### Volumes per atom for a set of crystals that contain gallium

The table below lists the volumes per atom of 11 crystals that contain gallium, as calculated with PBE in GPAW. Unlike the other columns, the mean atomic mass is obtained from the formula alone and was not calculated.

| crystal | structure | volume per atom (Å³) | mean atomic mass (u) |
|---|---|---|---|
| MgGa2C2 | P-6m2 | 14.08 | 38 |
| GaInO3 | P6_3/mmc | 12.12 | 47 |
| AlGa3As2P2 | Cmm2 | 22.50 | 56 |
| LiGaSe2 | Ibam | 26.31 | 59 |
| Al3Ga3Sb4As2 | Pc | 27.96 | 77 |
| Ga2InAs3 | C222 | 25.74 | 80 |
| ScHfAlGa | Imma | 18.87 | 80 |
| GaIn3As4 | P-43m | 28.01 | 89 |
| AlGaIn4Sb6 | P3m1 | 34.05 | 107 |
| GaCd2CuTe4 | Cm | 32.00 | 109 |
| GaIn4Sb5 | Imm2 | 34.81 | 114 |

At one end of the range lies GaIn4Sb5, whose volume per atom of 34.81 Å³ is the largest in the table. At the other end lies GaInO3, with 12.12 Å³. A tendency can be seen in the table: where the volume per atom is larger, the mean atomic mass is usually higher too. Exceptions do occur. For LiGaSe2, a volume per atom of 26.31 Å³ is found together with a mean atomic mass of 59 u, and for ScHfAlGa, a volume per atom of 18.87 Å³ together with a mean atomic mass of 80 u. Thus LiGaSe2 has the larger volume per atom, but its mean atomic mass is lower. For the 3 crystals that contain antimony, the volume per atom averages 32.27 Å³. The remaining crystals average 22.45 Å³.

It should be kept in mind that such calculations cannot establish whether every crystal listed can be made. Some are known only on paper.